**Crystals that contain silver: calculated density of states near the Fermi level, elastic constant C44, density and mean nearest-neighbour distance**

The table lists the density of states near the Fermi level, elastic constant C44, density and mean nearest-neighbour distance of 6 crystals that contain silver, calculated with PBE in GPAW 26.7.0.

```
crystal	structure	DOS within 0.2 eV of the Fermi level (states/eV per atom)	C44 (GPa)	density (g/cm³)	mean nearest-neighbour distance (Å)
CdAg	CsCl type	0.3	45.75	9.5	2.9280
VAg3	Cu3Au type	0.7	46.48	8.8	2.9196
CdAg2Ge	Heusler	0.3	12.51	8.6	2.9246
ZnIn2Ag	Heusler	0.4	3.74	7.7	3.0476
LaAg	CsCl type	1.1	22.09	7.3	3.3199
ScAg	CsCl type	0.9	44.41	6.3	2.9747
```

A mean density of states near the Fermi level of 0.8 states/eV per atom is found for the 3 crystals that belong to the CsCl type, against 0.5 states/eV per atom for the remaining ones. Crystals with a higher density mostly have a lower density of states near the Fermi level. VAg3 does not follow this tendency: its density is higher than that of CdAg2Ge (8.8 g/cm³ compared with 8.6 g/cm³), yet its density of states near the Fermi level is higher (0.7 states/eV per atom compared with 0.3 states/eV per atom).